### A table of crystals that contain carbon and their formation energy and mean nearest-neighbour distance

CP2K 2026.2 was used to compute the formation energy and mean nearest-neighbour distance of 14 crystals that contain carbon with PBE. The table collects the results. One column needs no calculation. The mean atomic mass comes straight from the formula.

```
crystal	structure	formation energy (eV/atom)	mean nearest-neighbour distance (Å)	mean atomic mass (u)
ZrHf3C2N2	Pm	-1.53	2.28	84.8
Hf3Ge2PbC2	Cmm2	0.14	2.30	114.0
La4C2N5	C2/m	-1.00	1.93	59.1
HfC	rock salt	-1.08	2.31	95.3
CaZrC4	P-1	-0.05	1.67	29.9
Ga7CCl12	R-3	-0.69	2.40	46.3
Zr4WC5	R-3m	-0.75	2.29	60.9
Ta2VC3	Immm	-0.62	2.17	74.8
Si5C2	R3m	0.62	2.02	23.5
Ta2Nb4C3N3	Pm	-0.77	2.23	67.6
HfSi4C5	I-4	-0.16	1.92	35.1
GeSnPb7C7	P3m1	1.34	2.32	107.9
Rb2PtC2	P-3m1	-0.11	2.19	78.0
Ti5C2N3	R-3m	-1.44	2.13	30.5
```

- Ga7CCl12 has the largest mean nearest-neighbour distance in the table, at 2.40 Å. CaZrC4 has the smallest, at 1.67 Å.
- As a rule, the mean nearest-neighbour distance goes up with the mean atomic mass. It is a tendency, not a law.
- Not every crystal fits. ZrHf3C2N2 has a higher mean atomic mass than Ga7CCl12, 84.8 u against 46.3 u. Yet its mean nearest-neighbour distance is smaller, 2.28 Å against 2.40 Å.

These are calculated results. They do not show whether all of the crystals can be made, and some of them exist only on paper.